Crystals that contain copper: Fermi velocity and density of states near the Fermi level

The table lists Fermi velocity and density of states near the Fermi level for 11 crystals that contain copper, calculated with r2SCAN in GPAW. Structures were relaxed beforehand with PBE. The mean atomic mass column comes from the formula alone.

\begin{tabular}{lrrr}
\hline
crystal & mean atomic mass (u) & mean Fermi velocity (×10⁵ m/s) & DOS within 0.2 eV of the Fermi level (states/eV per atom) \\
\hline
CoCu (I4\_1/amd) & 61.24 & 3.6 & 0.70 \\
TiNbCu2 (Pmm2) & 66.97 & 3.9 & 0.68 \\
AlCoCuIr (F-43m) & 85.42 & 4.3 & 0.60 \\
MnCoCuPb (F-43m) & 96.15 & 4.5 & 0.54 \\
CuHg2Sn (Heusler) & 145.86 & 11.4 & 0.48 \\
CoCuRePb (F-43m) & 128.97 & 4.3 & 0.41 \\
CuBi (NiAs type) & 136.26 & 8.9 & 0.40 \\
CuSe (P4\_2/mmc) & 71.26 & 7.2 & 0.36 \\
AlCu (P4/mmm) & 45.26 & 9.3 & 0.32 \\
Al2Cu (CdI2 type) & 39.17 & 10.8 & 0.22 \\
CaCuO2 (P4/mmm) & 33.91 & 6.8 & 0.17 \\
\hline
\end{tabular}

The density of states near the Fermi level ranges from 0.17 states/eV per atom for CaCuO2 to 0.70 states/eV per atom for CoCu. On the whole, the density of states near the Fermi level is lower where the Fermi velocity is higher. Compared with CaCuO2, CuHg2Sn has the higher Fermi velocity (11.4 ×10⁵ m/s against 6.8 ×10⁵ m/s), yet its density of states near the Fermi level of 0.48 states/eV per atom is higher than the 0.17 states/eV per atom of CaCuO2. The calculations leave open whether every crystal here can be made. Some exist only on paper.